Table of minimum direct gaps for crystals of space group P4mm

This table contains calculated values of minimum direct gaps for 16 crystals of space group P4mm. The calculations used PBE and were carried out in CP2K. Structural relaxation was performed separately, with PBEsol. Unlike the other quantities, the mean atomic mass requires no calculation of the crystal. It is fixed by the formula.

| crystal | mean atomic mass (u) | minimum direct gap (eV) |
|---|---|---|
| Cs2Pb2Br3Cl3 | 102.6 | 1.467 |
| CsInBrCl | 90.8 | 2.896 |
| Hf2SnPb3O9 | 82.8 | 2.582 |
| RbInBrCl | 78.9 | 2.871 |
| SnPbO3 | 74.8 | 1.949 |
| HfTiPb2O6 | 73.7 | 2.784 |
| KInBrCl | 67.3 | 2.879 |
| Ba2ZrTiO6 | 51.0 | 2.484 |
| BaTiO3 | 46.6 | 2.251 |
| Mg2ZnCdS4 | 44.3 | 1.435 |
| SrCaZrSnO6 | 43.4 | 3.096 |
| BaSrTi2O6 | 41.7 | 1.933 |
| NaNbO3 | 32.8 | 2.618 |
| Ca2ZrTiO6 | 31.5 | 3.114 |
| SrMgTi2O6 | 30.4 | 2.358 |
| CaTiO3 | 27.2 | 2.853 |

Of all entries, Ca2ZrTiO6 has the largest minimum direct gap, 3.114 eV, and Mg2ZnCdS4 the smallest, 1.435 eV. No clear relation between mean atomic mass and minimum direct gap is seen in this table.

Of the crystals in the table, 3 contain calcium. Their mean minimum direct gap is 3.021 eV, compared with 2.347 eV for the others. In the series KInBrCl 2.879 eV, RbInBrCl 2.871 eV, CsInBrCl 2.896 eV, one element is replaced by the next one down its group at each step. The minimum direct gap does not change monotonically along it.